## Computed Young's modulus and c-axis phonon-limited resistivity at 300 K for crystals of three elements

We consider 11 crystals of three elements. Their Young's modulus and c-axis phonon-limited resistivity at 300 K were calculated at the PBEsol level with the unnamed code and are listed in the table.

| crystal | structure | Young's modulus (GPa) | c-axis phonon-limited resistivity at 300 K (μΩ cm) |
|---|---|---|---|
| Nb3CN | R3m | 307.70 | 35 |
| Al2CuRu3 | P-3m1 | 277.96 | 33 |
| TaMoN | R3m | 230.26 | 32 |
| Sc2GeTe | R-3m | 105.54 | 21 |
| TiAlCu | I4mm | 174.68 | 20 |
| Ru2WMo | P4/mmm | 345.55 | 16 |
| Ti3C2N | P-3m1 | 502.60 | 15 |
| AuPdSn4 | P4/mmm | 24.85 | 15 |
| TiTa3N2 | P3m1 | 323.31 | 15 |
| GaNi5As | P4/mmm | 223.80 | 10 |
| CdAg2Au | P-3m1 | 80.04 | 4 |

Among these crystals, Ti3C2N has the highest Young's modulus, 502.60 GPa, and AuPdSn4 the lowest, 24.85 GPa. For these crystals, knowing the Young's modulus says little about the c-axis phonon-limited resistivity at 300 K. Taking only the 4 crystals that contain nitrogen, the mean Young's modulus comes to 340.97 GPa. Over all other entries it is 176.06 GPa.